# Calculated minimum direct gaps of crystals of three elements

This table presents the minimum direct gaps of 13 crystals of three elements. The values were computed with r2SCAN+rVV10 using VASP 6.6.1. The atomic positions and cell shapes had been optimized beforehand with PBE+D3(BJ). The column for mean atomic mass follows from the formula of each crystal and does not depend on the calculations.

```
crystal	minimum direct gap (eV)	mean atomic mass (u)
Ga3P3H2 (R3m)	1.762	38.01
Zn5CdO6 (Amm2)	0.299	44.61
MgSn2O3 (C2/m)	1.201	51.62
TiSn2S6 (C2/m)	0.715	53.07
AlAuCl4 (C2/m)	2.199	60.96
CdSnO2 (P2_1/m)	1.130	65.78
WMoS4 (Pmmn)	1.566	68.01
Sn2SeS3 (Pmc2_1)	1.103	68.76
ZrHf2S6 (R-3)	1.772	71.17
Hf2SnS6 (C2/m)	1.633	74.23
CdSnBr6 (R3)	2.292	88.82
ZrHf3Se8 (P-3m1)	0.657	104.87
HfTiI8 (P2)	1.313	124.16
```

Among the crystals in the table, CdSnBr6 has the largest minimum direct gap, at 2.292 eV, while Zn5CdO6 has the smallest, at 0.299 eV. The minimum direct gap and the mean atomic mass show no evident connection across these crystals. Splitting the table into the 3 crystals that contain oxygen and the remainder gives mean minimum direct gaps of 0.877 eV and 1.501 eV, respectively.